## Calculated mean nearest-neighbour distance and surface energy of films with (100) faces that contain silver

For 7 films with (100) faces that contain silver, the mean nearest-neighbour distance and surface energy were calculated with PET-OMAD-S using UPET, and the results are given below.

```
crystal          crystal structure    film  mean nearest-neighbour distance (Å)  surface energy (J/m²)
Ag3Sn(100)                    Pmmn   7.2 Å                               2.8954                  0.769
KAgTe(100)                  P4/nmm  14.2 Å                               2.9821                  0.297
Cu2AgAuSn2(100)               I4mm   8.2 Å                               2.6235                  0.930
KAgSb2S4(100)                   C2  17.1 Å                               2.5153                  0.065
CaAg(100)                     Cmcm   4.0 Å                               2.8842                  0.676
InCuAg2(100)                 I-4m2   8.1 Å                               2.7445                  1.086
Hf4InAg(100)                  C2/m  11.6 Å                               2.9731                  2.428
```

In this table, mean nearest-neighbour distance and surface energy show no clear relation.